The following table covers 7 crystals of space group Fd-3m that contain aluminium and gives their band gap, minimum optical phonon frequency and maximum zone-centre phonon frequency without LO shift as calculated with PBEsol in Quantum ESPRESSO.

| crystal | band gap (eV) | min. optical phonon at Γ (cm⁻¹) | max. phonon at Γ, no LO shift (cm⁻¹) |
|---|---|---|---|
| AlTlO2 | 2.182 | -184 | 962.1 |
| KAlO2 | 2.927 | -181 | 962.4 |
| RbAlO2 | 3.358 | -145 | 941.6 |
| CsAlS2 | 1.822 | -137 | 509.1 |
| CsAlSe2 | 0.530 | -95 | 374.8 |
| CsAlO2 | 4.393 | -56 | 903.4 |
| LiAl | 0.000 | 273 | 370.1 |

The maximum zone-centre phonon frequency without LO shift and the band gap mostly increase together across the table. The trend fails for AlTlO2 against CsAlO2: AlTlO2 leads in maximum zone-centre phonon frequency without LO shift (962.1 cm⁻¹ against 903.4 cm⁻¹), but its band gap is smaller (2.182 eV against 4.393 eV). The band gap ranges from 0.000 eV for LiAl up to 4.393 eV for CsAlO2.

As a rule, PBEsol underestimates band gaps relative to measurement. The phonon table reports each imaginary frequency with a minus sign. This signals that the structure, in this form, is not stable.